The table lists band gap and formation energy for 9 crystals that contain lutetium, calculated with PBE in Quantum ESPRESSO. The mean atomic mass is derived from the formula alone.

| crystal | structure | mean atomic mass (u) | band gap (eV) | formation energy (eV/atom) |
|---|---|---|---|---|
| LuYV2O8 | I-4 | 41.1 | 2.653 | -3.003 |
| LuCrFeO4 | R3m | 49.5 | 0.000 | -2.219 |
| LaLuSc2O6 | R32 | 50.0 | 3.824 | -3.455 |
| BaCaLuAsO6 | P4_2/mmc | 52.3 | 3.094 | -2.543 |
| LuTa2AlO8 | P2 | 57.7 | 3.671 | -3.060 |
| Lu2In3N5 | Immm | 76.4 | 0.354 | -0.572 |
| LuBiO3 | I4/mcm | 86.4 | 0.000 | -1.580 |
| LuHfNbAl | Pmm2 | 118.3 | 0.000 | -0.034 |
| LuInAu2 | Heusler | 170.9 | 0.000 | -0.714 |

By and large, the crystals with the larger band gap are those with the lower formation energy. Lu2In3N5 and LuCrFeO4 break the pattern. The band gap of Lu2In3N5 is larger (0.354 eV against 0.000 eV), but its formation energy is higher (-0.572 eV/atom against -2.219 eV/atom).